# Crystals that contain magnesium, computed band gap, effective hole mass and effective electron mass

Below are band gap, effective hole mass and effective electron mass of 13 crystals that contain magnesium. The values come from PBEsol calculations run in Quantum ESPRESSO.

| crystal | structure | band gap (eV) | hole mass (mₑ) | electron mass (mₑ) |
|---|---|---|---|---|
| CsMgCl3 | R-3m | 5.0 | 1.621 | 0.4 |
| Mg2PCl | P-6m2 | 1.2 | 0.622 | 0.3 |
| Mg2SiO4 | Pnma | 4.7 | 2.119 | 0.4 |
| Ca2MgP2H4O10 | P-1 | 5.6 | 2.943 | 0.5 |
| Mg3Te2S | P-3m1 | 0.4 | 0.318 | 0.2 |
| Mg2GaIn3O8 | R-3m | 2.0 | 1.315 | 0.3 |
| MgZn6O7 | R3m | 0.8 | 0.523 | 0.2 |
| MgZn5O6 | R3 | 1.1 | 0.583 | 0.2 |
| Mg2Hg2SeS3 | Fmm2 | 0.9 | 0.288 | 0.1 |
| MgZnSiGeP4 | I-4 | 1.2 | 0.323 | 0.5 |
| MgTi2GeO6 | R3 | 1.6 | 5.461 | 2.2 |
| Mg3HgSeS3 | P3m1 | 1.2 | 0.405 | 0.2 |
| Mg2VBO6 | R3 | 3.0 | 2.524 | 2.9 |

- Band gap is largest for Ca2MgP2H4O10, at 5.6 eV, and smallest for Mg3Te2S, at 0.4 eV.
- A larger band gap generally goes with a larger effective hole mass, though not in every case.
- CsMgCl3 and MgTi2GeO6 go against this tendency. CsMgCl3 has the larger band gap (5.0 eV against 1.6 eV), yet its effective hole mass is smaller: 1.621 mₑ against 5.461 mₑ.